**A table of volume per atom, band gap and density for crystals of three elements**

This table brings together 10 crystals of three elements and their volume per atom, band gap and density. The numbers come from PBE+D4 calculations run in CP2K. The mean atomic mass is not a result of the calculations. It follows directly from the formula.

```
crystal   structure  volume per atom (Å³)  band gap (eV)  mean atomic mass (u)  density (g/cm³)
In2CdTe4        I-4                  35.0            0.8                121.78             5.78
KLiBr3         R-3c                  28.0            0.0                 57.15             3.39
BaAgAs     P6_3/mmc                  27.8            0.0                106.71             6.38
Sr2BrN         R-3m                  24.5            1.9                 67.29             4.56
Al2AsP        P-4m2                  21.5            1.2                 39.96             3.09
Ga4As3N        P3m1                  20.0            0.0                 64.71             5.37
Ga2PN         P-4m2                  15.5            0.0                 46.11             4.93
NaNO2          Imm2                  13.6            2.4                 17.25             2.11
AlBN2         P-3m1                  11.9            2.0                 16.45             2.29
Mg3ZnO4       P-6m2                  11.3            2.4                 25.29             3.71
```

If we split the table, the 3 crystals that contain arsenic come to a mean band gap of 0.4 eV, against 1.4 eV for all others. As a rule of thumb, the density tends to be lower where the band gap is larger. There are exceptions. In2CdTe4 goes against this: its band gap is larger than that of KLiBr3 (0.8 eV against 0.0 eV), yet its density is higher (5.78 g/cm³ against 3.39 g/cm³).